Tabulated band gap and density of crystals of space group Fm-3m

Calculations with r2SCAN in the unnamed plane-wave code provided the band gap and density of 11 crystals of space group Fm-3m, which are listed in the table below.

| crystal | band gap (eV) | density (g/cm³) |
|---|---|---|
| Rb3GaF6 | 6.8 | 4.0 |
| Ba2CaTeO6 | 4.2 | 6.0 |
| Sn3Se | 0.0 | 7.1 |
| Mg2OsH6 | 3.8 | 5.5 |
| WGe2 | 0.0 | 9.7 |
| NaScTl2F6 | 5.0 | 6.2 |
| Si3S | 0.0 | 3.2 |
| BaBe3 | 0.0 | 3.6 |
| Rb2InAgF6 | 2.4 | 4.8 |
| Al2Cu | 0.0 | 4.1 |
| K2NaRhF6 | 2.6 | 3.6 |

Among these crystals, WGe2 has the highest density, at 9.7 g/cm³, and Si3S the lowest, at 3.2 g/cm³. Within this set, the density does not follow the band gap in any clear way.